The table below covers 12 crystals that contain oxygen. The Poisson's ratio, volume per atom and Debye temperature in it were calculated with MACE-MPA-0, using MACE 0.3.16. Some of these crystals exist only on paper, and calculations like these cannot tell us which of them can be made.

| crystal | structure | Poisson's ratio | volume per atom (Å³) | elastic Debye temperature (K) |
|---|---|---|---|---|
| SrCdAg4O4 | C2 | 0.3900 | 19.18 | 143.2 |
| TiNbPb2O6 | P4mm | 0.3006 | 13.81 | 255.1 |
| Sr2AgIO6 | Fm-3m | 0.3506 | 14.75 | 315.6 |
| Y4P2O3 | P-6m2 | 0.3443 | 18.53 | 354.6 |
| Sc2InCu3O6 | C2/m | 0.3675 | 13.59 | 380.4 |
| MgCdSn2O6 | R3 | 0.3155 | 12.51 | 431.8 |
| Sn2Sb2O7 | Fd-3m | 0.2884 | 13.59 | 465.1 |
| ScInSiGeO7 | P1 | 0.3262 | 12.68 | 501.9 |
| ZrGeO4 | Pc | 0.3120 | 11.04 | 530.0 |
| KSrZrNbO6 | P4_2/mmc | 0.2574 | 14.11 | 589.5 |
| KNaTaNbO6 | Pmmm | 0.2562 | 12.98 | 602.9 |
| YTiAl2O6 | P4/mmm | 0.2812 | 9.94 | 725.1 |

If you sort by Debye temperature, the volume per atom mostly goes down, so a higher Debye temperature tends to come with a smaller volume per atom. Not every crystal fits, though. KSrZrNbO6 has a Debye temperature of 589.5 K against 431.8 K for MgCdSn2O6, but its volume per atom, at 14.11 Å³, is larger than the 12.51 Å³ of MgCdSn2O6. Averaged over the 3 crystals that contain strontium, the volume per atom is 16.01 Å³, while the others come to 13.19 Å³. For volume per atom, the two ends are SrCdAg4O4 at 19.18 Å³ and YTiAl2O6 at 9.94 Å³.